Volume per atom and density of selected crystals that contain antimony

The table lists the volume per atom and density of 17 crystals that contain antimony, calculated at the PET-OMat-S level with UPET 0.3.1. The mean atomic mass listed in the table is derived from the composition rather than from the calculations.

```
crystal	volume per atom (Å³)	density (g/cm³)	mean atomic mass (u)
Li6Sb2Se5S (P1)	23.0	3.67	51
MgSiSb2 (P3m1)	31.6	3.88	74
Al3Sb3As5P (P3m1)	29.0	4.07	71
AlBSbAs (Pmm2)	21.3	4.57	59
Zn3Ga3Sb2AsS3 (Cm)	24.2	4.68	68
B4SbN3 (P-43m)	8.8	4.90	26
AlIn3Sb4 (Pmm2)	34.8	5.12	107
B3SbAsN (P3m1)	12.9	5.22	41
B3SbAs2 (Imm2)	15.4	5.48	51
Ba2Cu2SbP (P-6m2)	26.7	5.74	92
AlIn2Sb3 (P-3m1)	27.4	6.29	104
AgSbO3 (R-3)	14.4	6.40	56
AlCu2Sb (Pmn2_1)	16.9	6.77	69
MnNiSb6 (C2/m)	24.7	7.10	106
CoCuSb4 (Fdd2)	22.1	7.63	102
ErSb (rock salt)	29.2	8.23	145
In2Ni3Pd3Sb2 (Pmm2)	17.8	9.05	97
```

With some exceptions, the crystals with a higher mean atomic mass also show a larger volume per atom. One departure from the trend concerns MnNiSb6 and MgSiSb2: the mean atomic mass of MnNiSb6 is higher (106 u versus 74 u), yet its volume per atom (24.7 Å³) is smaller than that of MgSiSb2 (31.6 Å³). Another deviation is found for AlCu2Sb relative to Li6Sb2Se5S. Despite a higher mean atomic mass (69 u versus 51 u), AlCu2Sb has a volume per atom of 16.9 Å³, which is smaller than the 23.0 Å³ obtained for Li6Sb2Se5S. The volume per atom ranges from 8.8 Å³ for B4SbN3 to 34.8 Å³ for AlIn3Sb4.